We calculated the mean nearest-neighbour distance and density of 6 crystals that contain phosphorus using r2SCAN as implemented in VASP, and the results are collected in the following table. The column of mean atomic masses is derived from the formulas and is not a result of the calculations.

```
crystal,structure,mean nearest-neighbour distance (Å),density (g/cm³),mean atomic mass (u)
K2BaMgP2O8,P-3m1,1.827,3.9,31
BeGa2P2S,P-6m2,2.253,3.5,40
CrP2,C2/m,2.297,5.0,38
GaInAsP,Cm,2.438,5.0,73
AlGaSbP,R3m,2.443,4.2,62
Ga4Sb2AsP,P3m1,2.494,5.2,79
```

Of all entries, Ga4Sb2AsP shows the largest mean nearest-neighbour distance, 2.494 Å, and K2BaMgP2O8 the smallest, 1.827 Å. The mean nearest-neighbour distance and the mean atomic mass tend to increase together, so that crystals whose mean nearest-neighbour distance is larger mostly show a higher mean atomic mass. Not all pairs follow the trend. For CrP2, the mean nearest-neighbour distance is larger than for BeGa2P2S (2.297 Å against 2.253 Å), while the mean atomic mass of CrP2 (38 u) is lower than that of BeGa2P2S (40 u).